For this exercise we computed the densities of 9 crystals of space group Pm with MACE-MPA-0, using MACE 0.3.16, and collected the results in the following table. The mean atomic mass in the table is not a result of the calculations, since it follows directly from the chemical formula.

| crystal | mean atomic mass (u) | density (g/cm³) |
|---|---|---|
| Al4C2SO | 22.5 | 2.55 |
| Si10SnC | 34.3 | 2.91 |
| ZnCd2NiSe4 | 83.1 | 5.40 |
| GeSn5N8 | 55.6 | 5.66 |
| HfTi2TaO8 | 48.6 | 6.93 |
| Ni2PtIrSi4 | 77.1 | 9.44 |
| TaNbVN3 | 61.1 | 9.87 |
| Fe3Co2Ni6Pt | 69.4 | 9.87 |
| NiPd2IrGe4 | 94.3 | 9.99 |

On the whole, the mean atomic mass rises along with the density: where the density is higher, the mean atomic mass is usually higher too. You can see an exception in TaNbVN3 and ZnCd2NiSe4: TaNbVN3 has the higher density of the two, 9.87 g/cm³ compared with 5.40 g/cm³, and still its mean atomic mass (61.1 u) is lower than that of ZnCd2NiSe4 (83.1 u). It may seem surprising that ZnCd2NiSe4 is less dense than TaNbVN3 while having heavier atoms. The explanation is the volume per atom, which is 25.54 Å³ for ZnCd2NiSe4 and only 10.29 Å³ for TaNbVN3. Density is mass over volume per atom, and the extra room more than makes up for the heavier atoms. With densities of 9.87 g/cm³ and 9.99 g/cm³, TaNbVN3 and NiPd2IrGe4 are practically alike in this respect, but their mean atomic masses of 61.1 u and 94.3 u are clearly apart.